# Crystals of space group P4/nmm: elastic constant C44 and elastic constant C11

The table below lists the elastic constant C44 and elastic constant C11 of 6 crystals of space group P4/nmm, all calculated with PBEsol in SIESTA 5.4.2.

| crystal | C44 (GPa) | C11 (GPa) |
|---|---|---|
| KNaTe | 9.22 | 34.3 |
| BaMgSi | 20.04 | 82.9 |
| SrMgSi | 32.57 | 95.6 |
| WS3 | 1.08 | 105.7 |
| MoO3 | 46.90 | 305.9 |
| WO3 | 59.80 | 352.4 |

Crystals with a higher elastic constant C44 mostly have a higher elastic constant C11 as well, though not in every case. One exception is BaMgSi compared with WS3: the elastic constant C44 of BaMgSi is higher (20.04 GPa against 1.08 GPa), but its elastic constant C11 is lower, at 82.9 GPa against 105.7 GPa. Of all the crystals listed, WO3 has the highest elastic constant C44 and WS3 the lowest elastic constant C44: 59.80 GPa and 1.08 GPa, respectively.